Below are the density and volume per atom for 8 crystals that contain fluorine, calculated with PBEsol+D3 as implemented in SIESTA.

```
crystal,structure,density (g/cm³),volume per atom (Å³)
Ag2SiF6,Fm-3m,5.50,12.00
ZnCdF4,Cmmm,5.30,13.25
CsF,rock salt,4.88,25.84
Cs2SiF6,Fm-3m,4.17,18.03
Rb2SnF6,Fm-3m,4.16,17.88
RbF,rock salt,4.03,21.51
Rb2KAlF6,Fm-3m,3.66,15.92
NaF,rock salt,2.87,12.14
```

The volume per atom does not follow the density in any clear way in this set. For reference, density equals mean atomic mass over volume per atom. If the mass is in u and the volume in Å³, a factor of 1.6605 converts the result to g/cm³. The density is highest for Ag2SiF6, at 5.50 g/cm³, and lowest for NaF, at 2.87 g/cm³.